# Computed distance to the site's neighbours, maximum gap near the Fermi level and change in volume per atom for point defects in crystals that contain magnesium

The table below gives the distance to the site's neighbours, maximum gap near the Fermi level and change in volume per atom of 9 point defects in crystals that contain magnesium. All values were obtained from r2SCAN calculations carried out in VASP 6.6.1.

| crystal | crystal structure | defect | mean distance to neighbours (Å) | max. gap near the Fermi level (eV) | change in volume (%) |
|---|---|---|---|---|---|
| MgSnO3 | R-3 | 25% Al | 1.9416 | 3.7 | -3.8 |
| MgCdSn2O6 | R3 | Sb-doped, cell of 40 atoms | 2.0251 | 2.3 | 0.8 |
| MgSiN2 | R-3m | Li-doped, cell of 28 atoms | 2.1633 | 5.3 | -0.7 |
| Mg2OsH6 | Fm-3m | Li-doped, cell of 72 atoms | 2.3328 | 3.7 | 0.3 |
| Mg4Zn3O7 | R-3m | 16.7% In | 2.4105 | 0.9 | 3.2 |
| MgZn5O6 | R3 | 16.7% Cl | 2.4542 | 1.8 | 12.7 |
| Mg2Si2AsP3 | C2 | Bi-doped, cell of 64 atoms | 2.6912 | 1.4 | 1.0 |
| Mg3P2 | Pn-3m | 12.5% Se | 2.7550 | 0.8 | 1.3 |
| Mg2Cd2Te3Se | C2 | 16.7% Sb | 2.7969 | 1.5 | -0.2 |

Crystals with a larger distance to the site's neighbours generally have a smaller maximum gap near the Fermi level. Mg2Cd2Te3Se with 16.7% Sb and Mg4Zn3O7 with 16.7% In depart from this pattern: with 2.7969 Å against 2.4105 Å, Mg2Cd2Te3Se with 16.7% Sb has the larger distance to the site's neighbours, yet its maximum gap near the Fermi level of 1.5 eV is larger than the 0.9 eV found for Mg4Zn3O7 with 16.7% In. Of the crystals considered, Li-doped MgSiN2 has the largest maximum gap near the Fermi level, at 5.3 eV, whereas Mg3P2 with 12.5% Se, at 0.8 eV, has the smallest.